Below are the outward shift of the neighbours and maximum shift of a host atom of 7 silver vacancies. Each value was computed with SevenNet-l3i5 in SevenNet 0.13.0.

| crystal | crystal structure | defect | mean outward shift of neighbours (Å) | max. shift of a host atom (Å) |
|---|---|---|---|---|
| Ag2O | CdI2 type | Ag vacancy, cell of 26 atoms | 0.181 | 0.302 |
| AgAuTe4 | P2/c | Ag vacancy, cell of 23 atoms | -0.054 | 0.196 |
| InAgSe2 | I-42d | Ag vacancy, cell of 31 atoms | -0.159 | 0.174 |
| In2Ag3BiO6 | C2/m | Ag vacancy (site 2 of 2), cell of 35 atoms | 0.113 | 0.132 |
| CoAgO2 | R-3m | Ag vacancy, cell of 27 atoms | 0.001 | 0.046 |
| AlAgO2 | R-3m | Ag vacancy, cell of 27 atoms | 0.046 | 0.046 |
| Ag | fcc | Ag vacancy, cell of 26 atoms | -0.025 | 0.025 |

Knowing the outward shift of the neighbours of a crystal in this table does not allow a useful estimate of its maximum shift of a host atom. Averaged over the 4 crystals that contain oxygen, the outward shift of the neighbours is 0.085 Å, compared with -0.079 Å for the rest.